In this exercise we work with 16 crystals that contain fluorine, whose band gap, density and effective hole mass were computed at the r2SCAN level in VASP.

| crystal | structure | band gap (eV) | density (g/cm³) | hole mass (mₑ) |
|---|---|---|---|---|
| Ca2AsF | P-3m1 | 0.374 | 3.0 | 0.4 |
| Sr4H7F | P-43m | 1.903 | 3.1 | 0.5 |
| SnPb3F12 | P4/mmm | 2.263 | 4.5 | 0.9 |
| K3SeF | Pm-3m | 2.949 | 2.7 | 0.9 |
| Cs3CdPb2F9 | P-3m1 | 4.279 | 5.8 | 1.2 |
| Cs2InAgCl2F4 | I4/mmm | 2.644 | 4.6 | 1.2 |
| NaAsNF | R3m | 1.737 | 4.2 | 1.3 |
| Na5Cl4F | I4/mmm | 5.042 | 2.1 | 2.0 |
| ZnF2 | P6_222 | 4.817 | 2.5 | 2.0 |
| MnTl4SnF12 | R-3m | 2.814 | 6.5 | 2.1 |
| ScAg3Cl4F2 | I4/mmm | 3.030 | 3.2 | 2.1 |
| KBe2BO3F2 | R32 | 6.983 | 2.4 | 2.6 |
| CsHF2 | I4/mcm | 7.313 | 3.9 | 2.7 |
| Rb2KAsCl3F3 | Fmm2 | 3.709 | 3.0 | 3.7 |
| CsAlF4 | I-4m2 | 7.667 | 3.4 | 5.1 |
| NiF2 | P4_2/mnm | 2.992 | 4.9 | 6.1 |

At the top of the range stands NiF2, with an effective hole mass of 6.1 mₑ. At the bottom stands Ca2AsF, with 0.4 mₑ. As a rule, though not without exceptions, a larger effective hole mass goes together with a larger band gap in this table. MnTl4SnF12 runs against this trend. Its effective hole mass is larger than that of Cs3CdPb2F9 (2.1 mₑ against 1.2 mₑ), yet its band gap is smaller (2.814 eV against 4.279 eV).